Results for crystals of space group Amm2: minimum direct gap, volume per atom and density

The table lists the minimum direct gap, volume per atom and density of 17 crystals of space group Amm2, calculated with rev-vdW-DF2 in VASP.

| crystal | minimum direct gap (eV) | volume per atom (Å³) | density (g/cm³) |
|---|---|---|---|
| Sn6Se5S | 0.20 | 26.41 | 5.970 |
| InB2N3 | 0.22 | 10.79 | 4.579 |
| SnPbTe2 | 0.66 | 32.86 | 7.341 |
| SnPbSeS | 0.68 | 26.52 | 6.840 |
| GePbSeS | 0.92 | 24.33 | 6.669 |
| WMoO6 | 0.93 | 12.73 | 6.128 |
| NbSn2SbO6 | 1.31 | 16.59 | 5.486 |
| MgSnO2 | 1.37 | 13.92 | 5.219 |
| HgSbI2N | 1.42 | 32.84 | 5.968 |
| MgGeO2 | 1.52 | 11.82 | 4.530 |
| CrWO6 | 1.68 | 13.58 | 5.072 |
| MoSiBr4N2 | 1.79 | 30.96 | 3.162 |
| MoSiN2Cl4 | 1.87 | 25.18 | 2.423 |
| MoSiN2F4 | 2.36 | 15.17 | 3.120 |
| PbZrO3 | 2.87 | 14.65 | 7.851 |
| K2ICl | 3.84 | 36.34 | 2.748 |
| ScNbF8 | 4.10 | 12.05 | 3.993 |

The largest volume per atom belongs to K2ICl (36.34 Å³), the smallest to InB2N3 (10.79 Å³). The volume per atom varies without a discernible dependence on the density.

Density is obtained as mean atomic mass over volume per atom. Expressing mass in u and volume in Å³, the factor 1.6605 converts the ratio to g/cm³. The density of MoSiBr4N2, 3.162 g/cm³, is close to that of MoSiN2F4, 3.120 g/cm³. Their volumes per atom, 30.96 Å³ and 15.17 Å³, are not. Crystals that contain oxygen, 6 in number, average 13.88 Å³ in volume per atom, while the rest average 24.86 Å³.